### Data on transverse speed of sound and longitudinal speed of sound for crystals that contain niobium

Using UPET at the PET-OMAD-S level, we calculated the transverse speed of sound and longitudinal speed of sound of 14 crystals that contain niobium. The table summarizes the results.

| crystal | structure | transverse speed of sound (km/s) | longitudinal speed of sound (km/s) |
|---|---|---|---|
| Nb5Pt3Si8 | Pm | 2.537 | 5.3 |
| YNbV5Sn6 | Cmm2 | 3.184 | 5.4 |
| TaNb2P3 | P-3m1 | 2.509 | 5.6 |
| NbAl7Rh3W | P312 | 2.951 | 5.7 |
| HfNbN2 | P-6m2 | 3.475 | 6.3 |
| Nb3CN | R3m | 3.056 | 6.4 |
| TiTa4NbC6 | Cm | 3.613 | 6.4 |
| YNbO4 | C2/c | 3.388 | 6.5 |
| Ba2TiNbO6 | Fm-3m | 3.989 | 6.9 |
| ScNbCS | R3m | 4.207 | 7.2 |
| Nb8C3N3 | C222 | 4.056 | 7.3 |
| Nb8C5N | Cmmm | 4.119 | 7.3 |
| TaNb3N4 | Pmm2 | 4.331 | 7.4 |
| Ti3TaNb2C6 | P2/m | 4.522 | 7.8 |

- Crystals with a higher longitudinal speed of sound tend to have a higher transverse speed of sound as well.
- NbAl7Rh3W departs from this trend: its longitudinal speed of sound of 5.7 km/s exceeds the 5.4 km/s of YNbV5Sn6, yet its transverse speed of sound of 2.951 km/s is lower than the 3.184 km/s of YNbV5Sn6.
- For the 6 crystals that contain carbon, the longitudinal speed of sound averages 7.1 km/s, compared with 6.1 km/s for the rest.
- Among these crystals, the longitudinal speed of sound of Ti3TaNb2C6 is highest, at 7.8 km/s. That of Nb5Pt3Si8 is lowest, at 5.3 km/s.